# Density, volume per atom and band gap across crystals that contain aluminium

For 11 crystals that contain aluminium, we calculated the density, volume per atom and band gap with LDA in the unnamed code, and the results are gathered in the table below. Whether every one of these crystals can be made is not something these calculations can answer. Some exist only as calculated structures.

| crystal | density (g/cm³) | volume per atom (Å³) | band gap (eV) |
|---|---|---|---|
| MgAl7 (R-3m) | 2.69 | 16.4 | 0.0 |
| ZnAl7 (R-3m) | 3.40 | 15.5 | 0.0 |
| Al3In (P-6m2) | 4.44 | 18.3 | 0.0 |
| GaAlN2 (Cmmm) | 4.66 | 11.1 | 3.1 |
| YSc2Al2N5 (Imm2) | 4.75 | 10.6 | 0.4 |
| Al3In5P4N4 (Cm) | 4.92 | 17.6 | 0.0 |
| GaAlSb2 (R3m) | 5.03 | 28.1 | 0.3 |
| YAl2N3 (P-3m1) | 5.10 | 10.0 | 0.4 |
| MnAl (CsCl type) | 5.69 | 12.0 | 0.0 |
| LaYAl2O6 (P4/mmm) | 6.24 | 10.0 | 3.1 |
| AlGa2InBi3As (Cm) | 6.85 | 29.8 | 0.0 |

- For the 3 crystals that contain gallium, the mean volume per atom comes to 23.0 Å³. The remaining crystals average 13.8 Å³.
- Crystals with a larger volume per atom mostly have a smaller band gap, although this is a tendency rather than a strict rule.
- Compare GaAlSb2 with ZnAl7. Although the volume per atom of GaAlSb2 (28.1 Å³) is larger than that of ZnAl7 (15.5 Å³), the band gap of GaAlSb2 (0.3 eV) is larger than that of ZnAl7 (0.0 eV).
- We see the same kind of departure when comparing GaAlN2 with YAl2N3. Here GaAlN2 has the larger volume per atom, 11.1 Å³ as opposed to 10.0 Å³, and yet its band gap (3.1 eV) is larger than that of YAl2N3 (0.4 eV).